### Crystals that contain oxygen compared by band gaps

The band gaps listed here for 13 crystals that contain oxygen are calculated values (HSEsol, the unnamed code). All crystal structures had been relaxed with rVV10 before these calculations. The mean atomic mass is taken from the formula, not computed.

| crystal | mean atomic mass (u) | band gap (eV) |
|---|---|---|
| MgO (rock salt) | 20 | 6.11 |
| GeSnO4 (P-3m1) | 43 | 3.01 |
| Hg2TeO3 (Pma2) | 96 | 2.81 |
| WMoO6 (P2_1/m) | 47 | 2.47 |
| PbO (Pmn2_1) | 112 | 2.45 |
| Cr3WO12 (Pm) | 33 | 2.29 |
| ZnSnO2 (P4/nmm) | 54 | 1.98 |
| GePbO2 (P4/nmm) | 78 | 1.92 |
| Sn2Sb2O5 (P-3m1) | 62 | 0.00 |
| MoTeO6 (P2_1/m) | 40 | 0.00 |
| CuSnO2 (P4/nmm) | 54 | 0.00 |
| ReMoO6 (P2_1/m) | 47 | 0.00 |
| CuGeO2 (P4/nmm) | 42 | 0.00 |

No pattern connecting band gap and mean atomic mass emerges from this table. Although WMoO6 and PbO almost match in band gap, at 2.47 eV and 2.45 eV, their mean atomic masses differ clearly, at 47 u and 112 u.